Table of band gap, effective electron mass and effective hole mass for crystals that contain magnesium

For 9 crystals that contain magnesium, we calculated the band gap, effective electron mass and effective hole mass with r2SCAN in the unnamed plane-wave code, and the results are listed in the table. Keep in mind that the structures were not relaxed with the same method: the relaxation was done with PBE. One column is not a result of the calculations at all: the mean atomic mass is given by the formula.

| crystal | band gap (eV) | mean atomic mass (u) | electron mass (mₑ) | hole mass (mₑ) |
|---|---|---|---|---|
| MgZnSnO4 (Pmc2_1) | 2.191 | 38.9 | 0.25 | 3.94 |
| Mg3ZnSn2O8 (Pm) | 2.900 | 36.0 | 0.29 | 3.77 |
| MgRh2O4 (spinel) | 1.545 | 42.0 | 0.63 | 2.59 |
| Mg2Zn2Si4P3N5 (P1) | 2.110 | 28.4 | 0.58 | 1.79 |
| MgAlInS4 (Imma) | 2.057 | 42.0 | 0.36 | 0.85 |
| MgZn3O4 (Cm) | 1.675 | 35.6 | 0.24 | 0.81 |
| Mg2Zn2Si4P5N3 (P1) | 1.454 | 30.5 | 0.30 | 0.78 |
| Na4MgTe2BrCl (I4mm) | 1.134 | 54.1 | 0.35 | 0.55 |
| Mg6BiSbAs2 (Ama2) | 0.767 | 62.6 | 0.14 | 0.27 |

A larger band gap usually goes with a larger effective hole mass in this table. This is a tendency, and it has exceptions. A counterexample is MgAlInS4, which has a larger band gap than MgRh2O4 (2.057 eV against 1.545 eV) and still an effective hole mass that is smaller (0.85 mₑ against 2.59 mₑ). The largest effective hole mass in the table belongs to MgZnSnO4, at 3.94 mₑ, and the smallest to Mg6BiSbAs2, at 0.27 mₑ. If we split the table, the 4 crystals that contain oxygen average 2.78 mₑ in effective hole mass, and the rest average 0.85 mₑ.